Crystals of space group I-42m: effective electron mass, shear modulus, elastic constant C12 and minimum direct gap

This data set lists the effective electron mass, shear modulus, elastic constant C12 and minimum direct gap of 7 crystals of space group I-42m, all calculated with PBEsol in VASP 6.6.1. Some of these crystals exist only on paper, and calculations of this kind do not show which of them can be made.

\begin{tabular}{lrrrr}
\hline
crystal & electron mass (mₑ) & shear modulus (GPa) & C12 (GPa) & minimum direct gap (eV) \\
\hline
Rb2GaInSe4 & 0.2 & 13.0 & 12 & 1.909 \\
Mg2GaCuSe4 & 0.1 & 19.9 & 50 & 0.953 \\
Al4AsP3 & 0.3 & 44.1 & 63 & 1.398 \\
Li2ZnSnS4 & 0.3 & 18.6 & 47 & 1.766 \\
AlCd2AgS4 & 0.2 & 19.2 & 60 & 1.285 \\
Rb3VO8 & 3.2 & 15.3 & 22 & 1.305 \\
Al4SeCN2 & 0.2 & 84.6 & 104 & 0.370 \\
\hline
\end{tabular}

Al4SeCN2 has the highest shear modulus in this set, 84.6 GPa, while Rb2GaInSe4 has the lowest, 13.0 GPa. As a general tendency, the shear modulus is higher where the elastic constant C12 is higher. Not every pair follows the trend. AlCd2AgS4, whose elastic constant C12 is higher than that of Mg2GaCuSe4 (60 GPa versus 50 GPa), has a shear modulus of 19.2 GPa, which is lower than the 19.9 GPa found for Mg2GaCuSe4. For the 3 crystals in the table that contain aluminium, the shear modulus averages 49.3 GPa, while the remaining crystals average 16.7 GPa.